## Maximum zone-centre phonon frequency without LO shift, minimum direct gap and density of crystals of space group C2/m

Using PBE in VASP, we obtained the maximum zone-centre phonon frequency without LO shift, minimum direct gap and density of 6 crystals of space group C2/m. The table shows them.

```
crystal,"max. phonon at Γ, no LO shift (cm⁻¹)",minimum direct gap (eV),density (g/cm³)
Na2LiCo3O6,578.64,0.9,4.9
AlInCu2O4,680.31,1.0,5.6
Sc4AlN5,642.53,1.3,4.2
ScAlCu2O4,694.25,2.0,4.7
CaV2O6,982.49,2.8,2.8
Mg2Al3GaO8,722.93,3.8,4.0
```

- For density, AlInCu2O4 stands at the top with 5.6 g/cm³. CaV2O6 stands at the bottom with 2.8 g/cm³.
- Crystals with a higher density tend to have a smaller minimum direct gap.
- An exception is AlInCu2O4. Its density of 5.6 g/cm³ is higher than the 4.9 g/cm³ of Na2LiCo3O6. Its minimum direct gap of 1.0 eV is larger than the 0.9 eV of Na2LiCo3O6.